Elastic constant C13, elastic constant C33 and reflectance at 589 nm across crystals that contain aluminium

The elastic constant C13, elastic constant C33 and reflectance at 589 nm in this table come from PBEsol calculations in VASP and cover 11 crystals that contain aluminium.

```
crystal             C13 (GPa)  C33 (GPa)  reflectance at 589 nm (%)
LaYAl2O6 (P-3m1)       146.19     271.48                      12.27
LaYAl2O6 (P4/mmm)      126.20     380.09                      15.03
AlN (wurtzite)         107.39     355.54                      14.41
Sr2TaAlO6 (P4/mmm)      99.34     294.54                      15.58
LaAlO3 (R-3c)           97.09     407.58                      14.88
AlCuO2 (P6_3/mmc)       94.33     580.06                      21.93
AlCuS2 (I-42d)          77.06     123.21                      25.32
AlAgO2 (R-3m)           73.51     498.87                      21.67
AlAgSe2 (I-42d)         54.08      72.97                      26.23
AlGaAg2Se4 (I-4)        53.18      71.90                      31.92
AlAs (wurtzite)         36.48     146.74                      33.77
```

As a rule, the higher the reflectance at 589 nm, the lower the elastic constant C13, although the trend is not strict. One case against the trend: for LaYAl2O6 (P4/mmm) the reflectance at 589 nm is 15.03 % and the elastic constant C13 is 126.20 GPa, for AlN the reflectance at 589 nm is 14.41 % and the elastic constant C13 is 107.39 GPa. The higher reflectance at 589 nm here comes with the higher elastic constant C13. Of all entries, AlAs has the highest reflectance at 589 nm, at 33.77 %, and LaYAl2O6 (P-3m1) has the lowest, at 12.27 %. The 3 crystals that contain lanthanum have a mean reflectance at 589 nm of 14.06 %. The others average 23.85 %. Calculations of this kind don't show whether all of these crystals can be made. Some of them exist only on paper.